### Computed band gap, density and volume per atom of selected crystals of two elements

This table covers 7 crystals of two elements. For each of them it gives the band gap, density and volume per atom. The values come from MS2 calculations run in VASP 6.6.1.

| crystal | structure | band gap (eV) | density (g/cm³) | volume per atom (Å³) |
|---|---|---|---|---|
| Ni3Si | Cu3Au type | 0.0 | 8.24 | 10.3 |
| ZnF2 | rutile | 3.6 | 4.91 | 11.7 |
| SiO2 | P6_222 | 6.1 | 2.43 | 13.7 |
| TaRu | CsCl type | 0.0 | 15.07 | 15.5 |
| MnS | R-3m | 1.5 | 4.28 | 16.9 |
| LaHg2 | P6/mmm | 0.0 | 11.66 | 25.6 |
| MgTe | wurtzite | 3.2 | 3.75 | 33.7 |

Crystals with a larger band gap mostly have a lower density. An exception appears with ZnF2 and MnS. With 3.6 eV, ZnF2 has the larger band gap, while MnS has 1.5 eV. The density of ZnF2, 4.91 g/cm³, is higher than the 4.28 g/cm³ of MnS.